Minimum direct gap, refractive index and birefringence of crystals that contain oxygen

PBEsol calculations in Quantum ESPRESSO 7.5 supplied the minimum direct gap, refractive index and birefringence of the 6 crystals that contain oxygen in the following table. Structural relaxation preceded these calculations and was done with PBE. Mean atomic masses were obtained from the formulae rather than computed.

```
crystal	structure	mean atomic mass (u)	minimum direct gap (eV)	long-wavelength refractive index	birefringence, extraordinary less ordinary index
BaTiO3	cubic perovskite	46.6	1.9	2.6	0.0000
ZnBeO2	P3m1	26.6	2.1	2.0	0.0553
PbZrO3	cubic perovskite	69.3	2.4	2.6	0.0000
TaAlO4	I-4m2	45.3	2.5	2.1	0.0047
ZrSiO4	F-43m	30.6	5.0	1.5	0.0000
Al2O3	R-3	20.4	5.6	1.8	-0.0435
```

The refractive index and the minimum direct gap broadly run against each other: crystals whose refractive index is higher mostly have a smaller minimum direct gap. A departure from this is found for PbZrO3 and ZnBeO2. Although the refractive index of PbZrO3 is higher (2.6 versus 2.0), its minimum direct gap is larger (2.4 eV versus 2.1 eV). Of the crystals in the table, Al2O3 has the largest minimum direct gap, at 5.6 eV, and BaTiO3 the smallest, at 1.9 eV.